Calculated distance to the site's neighbours and maximum gap near the Fermi level of point defects in crystals that contain antimony

The distance to the site's neighbours and maximum gap near the Fermi level in this table belong to 19 point defects in crystals that contain antimony and result from calculations with LDA in VASP.

| crystal | crystal structure | defect | mean distance to neighbours (Å) | max. gap near the Fermi level (eV) |
|---|---|---|---|---|
| GaAlSb2 | R3m | Si-doped, cell of 28 atoms | 2.623 | 0.205 |
| GeSb2Te2S2 | – | 12.5% Sn, sheet | 2.723 | 0.225 |
| AlSb | wurtzite | S-doped, +2.25% biaxial strain in the (0001) plane, cell of 36 atoms | 2.520 | 0.236 |
| Sb2TeSe2 | – | 25% Si, sheet | 2.658 | 0.255 |
| Al3Ga2Sb5 | R3m | Sn-doped, cell of 30 atoms | 2.603 | 0.280 |
| SnSb2Te4 | – | In-doped, sheet, cell of 28 atoms | 3.055 | 0.289 |
| GeSb2Te3Se | – | 12.5% Sn, sheet | 3.052 | 0.291 |
| Al2BiSb | P-4m2 | 12.5% Se | 2.586 | 0.372 |
| Sb2Te2Se | – | N-doped, sheet, cell of 20 atoms | 2.823 | 0.397 |
| IrSbS | Pmn2_1 | Se-doped, cell of 24 atoms | 2.526 | 0.411 |
| Sb2Se3 | – | 5.56% I, sheet | 3.279 | 0.444 |
| Sb2Te3 | – | 16.7% Bi, sheet | 3.116 | 0.486 |
| Al2SbAs | R3m | Si-doped, +1.5% biaxial strain in the (0001) plane, cell of 28 atoms | 2.526 | 0.516 |
| Al5GaSb6 | P3m1 | Sn-doped, cell of 36 atoms | 2.837 | 0.532 |
| B3SbAs2 | P3m1 | Sn-doped, cell of 24 atoms | 2.221 | 0.577 |
| Al3GaSb4 | P-4m2 | Ge-doped, cell of 32 atoms | 2.452 | 0.751 |
| BiSbTeSe2 | – | I-doped, sheet, cell of 20 atoms | 3.168 | 0.796 |
| ScNbCo2Sb2 | R3m | Lu-doped, cell of 24 atoms | 2.831 | 0.933 |
| SbPO5 | C2/c | F-doped, cell of 28 atoms | 1.578 | 2.014 |

The distance to the site's neighbours is largest for Sb2Se3 with 5.56% I, at 3.279 Å, and smallest for F-doped SbPO5, at 1.578 Å. This set of crystals shows no clear link between maximum gap near the Fermi level and distance to the site's neighbours. The mean distance to the site's neighbours is 2.996 Å for the 5 crystals that contain selenium and 2.586 Å for the rest.